**Calculated volume per atom, density and formation energy for crystals that contain sulfur**

Logged here are 8 crystals that contain sulfur with their volume per atom, density and formation energy, computed at the WC level using Quantum ESPRESSO 7.5. The mean atomic mass is not a calculated result. It follows directly from the formula.

```
crystal,mean atomic mass (u),volume per atom (Å³),density (g/cm³),formation energy (eV/atom)
KLiZnS2 (I-4m2),35.11,20.1,2.89,-1.1553
Cd6TeSe3S2 (P3m1),91.92,27.7,5.50,-0.5209
GeSnS4 (I-4),53.26,25.5,3.47,-0.3213
La3TeS2 (I4/mmm),101.41,27.5,6.13,-1.9364
GeS2 (I-42d),45.58,23.4,3.23,-0.3250
ScS (rock salt),38.51,17.1,3.73,-2.0235
MgZnHgS3 (P3m1),64.41,22.4,4.78,-0.7755
NaSbS2 (P4/mmm),52.22,21.1,4.11,-0.6033
```

There is a general tendency in the table for a higher mean atomic mass to go with a larger volume per atom, although it does not hold for every pair. La3TeS2 goes against this: its mean atomic mass is higher than that of Cd6TeSe3S2 (101.41 u against 91.92 u), yet its volume per atom is smaller (27.5 Å³ against 27.7 Å³). For volume per atom, the extremes are Cd6TeSe3S2 at 27.7 Å³ and ScS at 17.1 Å³, the former being the largest and the latter the smallest in the set.